Band gap, mean nearest-neighbour distance and Fermi velocity of crystals that contain zinc, calculated values

Calculated band gap, mean nearest-neighbour distance and Fermi velocity of 14 crystals that contain zinc are collected in the table. All values were obtained with PBEsol in Quantum ESPRESSO.

| crystal | structure | band gap (eV) | mean nearest-neighbour distance (Å) | mean Fermi velocity (×10⁵ m/s) |
|---|---|---|---|---|
| ZnCuO2 | P4/mmm | 0.000 | 2.1071 | 4.7 |
| ZnOsAs2 | R3m | 0.000 | 2.3686 | 3.5 |
| ZnNi2Cu | Heusler | 0.000 | 2.4328 | 6.0 |
| ZnRu2Ge | P4/mmm | 0.000 | 2.5649 | 3.7 |
| ZnPd | CsCl type | 0.000 | 2.6094 | 6.6 |
| Nb3Zn | Pmm2 | 0.000 | 2.6467 | 3.1 |
| NbZn3 | Cu3Au type | 0.000 | 2.7371 | 5.5 |
| YZnPt | I4mm | 0.000 | 2.7928 | 5.2 |
| ZrZnAg2 | Heusler | 0.000 | 2.8151 | 5.8 |
| ZnCd2Pt | P4/mmm | 0.000 | 2.8179 | 9.7 |
| CaZn2Ag | Heusler | 0.000 | 2.8704 | 6.5 |
| Zn2CdPb | F-43m | 0.000 | 3.0036 | 10.2 |
| ZnHg3 | Cu3Au type | 0.000 | 3.0853 | 12.1 |
| BaZn | CsCl type | 0.000 | 3.4427 | 6.3 |

The mean nearest-neighbour distance is largest for BaZn (3.4427 Å) and smallest for ZnCuO2 (2.1071 Å). Crystals with a higher Fermi velocity tend to have a larger mean nearest-neighbour distance as well. Compared with ZrZnAg2, ZnPd has a higher Fermi velocity (6.6 ×10⁵ m/s against 5.8 ×10⁵ m/s) but a smaller mean nearest-neighbour distance (2.6094 Å against 2.8151 Å), contrary to the trend.

The band gaps here come from PBEsol, which usually gives values smaller than measured ones.